### Mean nearest-neighbour distance and surface energy of films that contain germanium

The mean nearest-neighbour distance and surface energy tabulated here were calculated for 11 films that contain germanium. The calculations used SevenNet-0 and were run in SevenNet.

| crystal | crystal structure | film | mean nearest-neighbour distance (Å) | surface energy (J/m²) |
|---|---|---|---|---|
| Ge2SiN4(010) | P2_1/m | 7.6 Å | 1.7468 | 2.029 |
| ZrGe(100) | Pnma | 3.5 Å | 2.6937 | 1.794 |
| Hf2Ge(101) | I4/mcm | 6.1 Å | 2.7740 | 1.787 |
| WSiGe(100) | I4mm | 6.5 Å | 2.5863 | 1.412 |
| NiPtGe2(010) | Pmc2_1 | 18.2 Å | 2.4214 | 1.206 |
| YAuGe(11-20) | P6_3mc | 4.5 Å | 2.7967 | 1.058 |
| GeSnO4(010) | Cmmm | 10.0 Å | 1.9574 | 0.981 |
| PdGe(001) | Pnma | 12.4 Å | 2.5283 | 0.782 |
| ZrGeO4(100) | I-4m2 | 7.7 Å | 1.9040 | 0.643 |
| BaCo2Ge2(100) | I4/mmm | 7.9 Å | 2.5250 | 0.514 |
| CsGeBr3(11-20) | R3m | 8.0 Å | 2.7763 | 0.032 |

In this table the mean nearest-neighbour distance and the surface energy vary without any obvious connection to one another.